**Computed minimum direct gaps, crystals that contain indium**

For 12 crystals that contain indium, the table shows minimum direct gaps. These are results of WC calculations run in Quantum ESPRESSO. Geometries come from an earlier relaxation with PBEsol. The mean atomic mass comes from the formula, not from the calculations.

| crystal | minimum direct gap (eV) | mean atomic mass (u) |
|---|---|---|
| GaIn2P3 (P3m1) | 0.47 | 65.4 |
| Li2InBiS4 (C2/m) | 1.96 | 58.2 |
| Ga2InP3 (I-4m2) | 1.08 | 57.9 |
| Ga3InP4 (R3m) | 0.97 | 56.0 |
| In2O3 (R-3c) | 1.15 | 55.5 |
| GaInN2 (R-3m) | 0.55 | 53.1 |
| MgZnIn4O8 (F-43m) | 1.52 | 48.4 |
| Al2GaInP4 (R3m) | 1.17 | 45.3 |
| Y2Sc2InN5 (R3m) | 1.23 | 45.3 |
| YSc2InN4 (P4/mmm) | 0.36 | 43.7 |
| Al2Ga3InN6 (Cm) | 1.67 | 38.5 |
| Sc3AlInN5 (R3m) | 1.26 | 34.7 |

The mean atomic mass and the minimum direct gap show no obvious connection here. Li2InBiS4 (58.2 u) and Ga2InP3 (57.9 u) are close in mean atomic mass, yet their minimum direct gap values, 1.96 eV and 1.08 eV, differ clearly. At the top of the range in minimum direct gap stands Li2InBiS4, with 1.96 eV. At the bottom stands YSc2InN4, with 0.36 eV.